The table lists the gap between filled and empty levels and maximum atomic spin moment of 17 point defects in crystals that contain silicon, calculated with r2SCAN in the unnamed code. These calculations start from structures relaxed with PBE.

```
crystal      crystal structure                                      defect  gap between filled and empty levels (eV)  max. spin moment of an atom (μB)
Mg2SiO4                 spinel                  Ag-doped, cell of 56 atoms                                     0.000                             0.406
LuScSi2O7                   C2                  Ca-doped, cell of 44 atoms                                     0.000                             0.130
MgHfSi2O7                   C2                  Ga-doped, cell of 33 atoms                                     0.000                             0.149
VCoSi             half-Heusler                Co vacancy, cell of 23 atoms                                     0.000                             0.334
SiC                     P6_3mc   C vacancy (site 1 of 2), cell of 71 atoms                                     0.000                             0.113
Si5GeN8                    I-4                   B-doped, cell of 56 atoms                                     0.000                             0.068
Cs3La3Si2I4                 Cc                  Ca-doped, cell of 24 atoms                                     0.125                             0.182
ZnAl6SiN8                   Pm  Al vacancy (site 1 of 4), cell of 31 atoms                                     0.437                             0.577
Sc2Si2O7                  C2/m                  Sn-doped, cell of 55 atoms                                     0.664                             0.185
TiSi2O6                     C2                   F-doped, cell of 36 atoms                                     1.032                             0.560
HfSiO4                I4_1/amd                   P-doped, cell of 36 atoms                                     1.175                             0.293
Hf2SiSnO8                I-4m2                Si vacancy, cell of 47 atoms                                     1.185                             0.732
ZrHfSi2O8                  I-4  Si vacancy (site 2 of 2), cell of 59 atoms                                     1.219                             0.722
Si3Ge3N8                    Cc                   C-doped, cell of 28 atoms                                     1.467                             0.467
Si2GeO6                     C2                Ge vacancy, cell of 35 atoms                                     1.489                             0.691
SiO2                        P1                   N-doped, cell of 24 atoms                                     1.802                             0.545
SnSiO4                  C222_1                   P-doped, cell of 24 atoms                                     1.896                             0.381
```

Crystals with a larger maximum atomic spin moment mostly have a larger gap between filled and empty levels as well. The Al vacancy in ZnAl6SiN8 and P-doped SnSiO4 go against this tendency. The Al vacancy in ZnAl6SiN8 has the larger maximum atomic spin moment (0.577 μB against 0.381 μB), yet its gap between filled and empty levels is smaller: 0.437 eV against 1.896 eV. Also compare Ag-doped Mg2SiO4 with Sn-doped Sc2Si2O7. Although the maximum atomic spin moment of Ag-doped Mg2SiO4 is larger (0.406 μB versus 0.185 μB), its gap between filled and empty levels is smaller (0.000 eV versus 0.664 eV).